Here are 8 crystals of four elements. The static permittivity, electronic permittivity and formation energy in each row come from PBEsol calculations run in the unnamed code.

| crystal | structure | static relative permittivity | electronic relative permittivity | formation energy (eV/atom) |
|---|---|---|---|---|
| ThZrTiO6 | Cm | 35.4 | 5.00 | -3.4877 |
| Ba2ZrTiO6 | Fm-3m | 115.1 | 5.67 | -3.3048 |
| YScNb2O8 | I-4 | 30.6 | 5.30 | -3.1738 |
| LuScB2O6 | R-3 | 13.5 | 3.72 | -3.1044 |
| K2BiSbO4 | C2 | 12.0 | 4.17 | -1.4792 |
| Cs2BiSbO4 | C2 | 11.3 | 3.87 | -1.4555 |
| HfSi3Ge2N8 | Cc | 9.8 | 5.03 | -0.8610 |
| ZrSi3Ge2N8 | Cc | 10.1 | 5.16 | -0.8428 |

The formation energy ranges from -3.4877 eV/atom for ThZrTiO6 up to -0.8428 eV/atom for ZrSi3Ge2N8. Crystals with a higher static permittivity mostly have a lower formation energy. Compare Ba2ZrTiO6 and ThZrTiO6. The static permittivity of Ba2ZrTiO6 is higher, 115.1 against 35.4, but its formation energy is higher: -3.3048 eV/atom against -3.4877 eV/atom.